For each of 10 point defects in crystals that contain gallium, the table shows the change in volume per atom and distance to the site's neighbours. These figures were computed with PBEsol, using GPAW 26.7.0.

```
crystal     crystal structure                                           defect  change in volume (%)  mean distance to neighbours (Å)
SrAl2Ga2                 C2/m                                           25% La                 -1.13                            3.420
AlGaAu                   R-3m                       Pt-doped, cell of 24 atoms                 -0.68                            2.553
Ga2CdSe4                  I-4                       Ag-doped, cell of 35 atoms                 -0.56                            2.578
Ga3In2As5                  Cm                                         16.7% Ge                 -0.35                            2.507
GaSb                   Cmc2_1  25% Sn, −1% biaxial strain in the (10-10) plane                 -0.33                            2.633
Ti5Ga3               P6_3/mcm                                         8.33% Zn                 -0.16                            2.761
Li2GaAu                 F-43m                       Al-doped, cell of 32 atoms                  0.02                            2.676
TaGa3                  I4/mmm                       Ge-doped, cell of 36 atoms                  0.25                            2.818
LiGa2Pd               Heusler                       Au-doped, cell of 32 atoms                  1.21                            2.716
GaIn2SbAs2               P3m1                                           25% Sn                  2.08                            2.662
```

Knowing the change in volume per atom of a crystal here says little about its distance to the site's neighbours. At one end of the distance to the site's neighbours column stands SrAl2Ga2 with 25% La with 3.420 Å. At the other end stands Ga3In2As5 with 16.7% Ge with 2.507 Å.